**Substitution energy, change in volume per atom, maximum gap near the Fermi level and distance to the site's neighbours of point defects in crystals that contain beryllium from calculation**

The table lists 9 point defects in crystals that contain beryllium with their substitution energy, change in volume per atom, maximum gap near the Fermi level and distance to the site's neighbours, calculated with r2SCAN in the unnamed code.

```
crystal	crystal structure	defect	substitution energy (eV)	change in volume (%)	max. gap near the Fermi level (eV)	mean distance to neighbours (Å)
BeSiN2	Pna2_1	In-doped, cell of 32 atoms	6.721	4.06	5.294	2.0580
Be3P2	Ia-3	Mg-doped, cell of 40 atoms	-0.157	2.25	1.188	2.4336
BeSnAsP	Cc	Al-doped, cell of 32 atoms	0.468	1.86	0.986	2.3988
ZnBeTe2	I-42d	Ga-doped, cell of 32 atoms	1.352	1.07	1.180	2.7651
BeO	P4_2/mnm	H-doped, cell of 64 atoms	9.292	0.62	5.378	1.7271
BeTe	wurtzite	Bi-doped, cell of 36 atoms	2.540	0.23	2.245	2.4939
MgBe3O4	I-42m	Cu-doped, cell of 64 atoms	4.829	-0.09	4.396	1.9136
BeCdSn2P4	I-4	Ga-doped, cell of 32 atoms	-0.056	-1.69	1.195	2.3742
BeCdGe2P4	I-4	Cu-doped, cell of 40 atoms	0.421	-1.95	1.181	2.2657
```

Crystals with a larger maximum gap near the Fermi level mostly have a higher substitution energy as well. The tendency does not hold for Mg-doped Be3P2 and Al-doped BeSnAsP. Although Mg-doped Be3P2 has the larger maximum gap near the Fermi level, 1.188 eV compared with 0.986 eV, its substitution energy of −0.157 eV is lower than the 0.468 eV of Al-doped BeSnAsP. The substitution energy ranges from −0.157 eV for Mg-doped Be3P2 to 9.292 eV for H-doped BeO. Defect energies are given for neutral defects, with atoms exchanged with the pure elements.